Table of band gaps for crystals of space group Immm that contain germanium

For 7 crystals of space group Immm that contain germanium, the band gaps were calculated with PBEsol using FLEUR, and the results are collected in the following table. Structural relaxation was done separately, with PBE, before the properties were calculated. The mean atomic mass is not a result of the calculations. It follows directly from the chemical formula.

```
crystal    band gap (eV)  mean atomic mass (u)
TiGe2               0.00                    64
GeSn3O8             0.56                    46
HfGe3O8             1.31                    44
HfTiGe2O8           1.36                    42
Zr3GeO8             2.00                    40
TiGe3O8             1.54                    33
Si2GeSnO8           2.09                    31
```

Crystals with a larger band gap tend to have a lower mean atomic mass, although the relation is not strict. A case that does not fit is that of Zr3GeO8 and TiGe3O8. The band gap is 2.00 eV for Zr3GeO8 and 1.54 eV for TiGe3O8, and the mean atomic mass is 40 u and 33 u, so the crystal with the larger band gap here has the higher mean atomic mass. The band gap ranges from 0.00 eV for TiGe2 to 2.09 eV for Si2GeSnO8.